## Crystals that contain tellurium and their bulk modulus and Young's modulus

The bulk modulus and Young's modulus shown here for 10 crystals that contain tellurium were obtained by calculation, with PBE as the method and VASP as the program.

| crystal | bulk modulus (GPa) | Young's modulus (GPa) |
|---|---|---|
| LiCuAgTeS3I (P1) | 31.38 | 26 |
| Na4MgTe2BrCl (I4mm) | 19.08 | 29 |
| SrMgTe4 (P2_1/c) | 30.72 | 31 |
| Hg3TeSeS (P3m1) | 40.32 | 35 |
| Mg2Cd2TeSe3 (Pmm2) | 41.91 | 40 |
| Mg2Cd2TeS3 (P3m1) | 47.41 | 44 |
| Mg6Te3Se2S (P-62m) | 53.70 | 61 |
| ZnTe (P6_222) | 48.03 | 65 |
| ZrTeO (P2_13) | 109.49 | 100 |
| SnTeO4 (Cmmm) | 155.48 | 171 |

The bulk modulus and the Young's modulus tend to move together. A higher bulk modulus usually comes with a higher Young's modulus, but not in every case. One exception is LiCuAgTeS3I compared with Na4MgTe2BrCl. Although the bulk modulus of LiCuAgTeS3I is higher, at 31.38 GPa against 19.08 GPa, its Young's modulus of 26 GPa is lower than the 29 GPa of Na4MgTe2BrCl.

No crystal in the table exceeds SnTeO4 in Young's modulus, which reaches 171 GPa there, and none falls below LiCuAgTeS3I, at 26 GPa. If we separate out the 5 crystals that contain magnesium, their mean Young's modulus is 41 GPa, against 79 GPa for the rest.